Here you find calculated shear modulus, density and volume per atom for 7 crystals of space group Ama2. The method is SevenNet-l3i5, and the program is SevenNet.

| crystal | shear modulus (GPa) | density (g/cm³) | volume per atom (Å³) |
|---|---|---|---|
| Ag2HgSnS4 | 13.31 | 5.37 | 25.62 |
| Cu2HgSnTe4 | 13.89 | 6.40 | 31.04 |
| MgAg2SnS4 | 13.97 | 4.10 | 24.63 |
| Mg6BiSbAs2 | 16.75 | 3.79 | 27.47 |
| GaCuHg2S4 | 19.78 | 6.04 | 22.77 |
| Mn2FeSn | 57.61 | 8.44 | 13.98 |
| TaNbN2 | 188.83 | 11.36 | 11.03 |

As a rule, a larger volume per atom comes with a lower shear modulus. There may be exceptions. The trend is not strict. For Cu2HgSnTe4 the volume per atom is 31.04 Å³, for Ag2HgSnS4 it is 25.62 Å³. So Cu2HgSnTe4 has the larger volume per atom. But the shear modulus of Cu2HgSnTe4 (13.89 GPa) is higher than that of Ag2HgSnS4 (13.31 GPa). Of all crystals in the table, TaNbN2 has the highest shear modulus (188.83 GPa). Ag2HgSnS4 has the lowest shear modulus (13.31 GPa).